## Density of states near the Fermi level and net spin moment per atom of films that contain cobalt, calculated values

For 7 films that contain cobalt, we calculated the density of states near the Fermi level and net spin moment per atom with PW91, using FLEUR MaX-R8.1. The results are given below. All structures used here were relaxed beforehand with PBEsol.

```
crystal	crystal structure	film	DOS within 0.2 eV of the Fermi level (states/eV per atom)	net moment per atom (μB)
FeCo(110)	Cmme	9.1 Å	1.03	2.091
Co2Pd(100)	Immm	6.5 Å	1.03	1.364
Co2PtRh(001)	–	9 Å, Rh at the surface	1.19	1.290
CoPt(001)	–	9 Å, Pt at the surface	1.25	1.197
CoAu(111)	–	8 Å, Au at the surface	0.41	0.831
CoNi2CuPt(001)	–	12 Å, Pt at the surface	1.33	0.566
Al4FeCo(001)	–	13 Å, Fe at the surface	0.69	0.338
```

Of the crystals in the table, CoNi2CuPt(001) has the highest density of states near the Fermi level (1.33 states/eV per atom) and CoAu(111) the lowest density of states near the Fermi level (0.41 states/eV per atom). The density of states near the Fermi level and the net spin moment per atom show no clear relation in this set.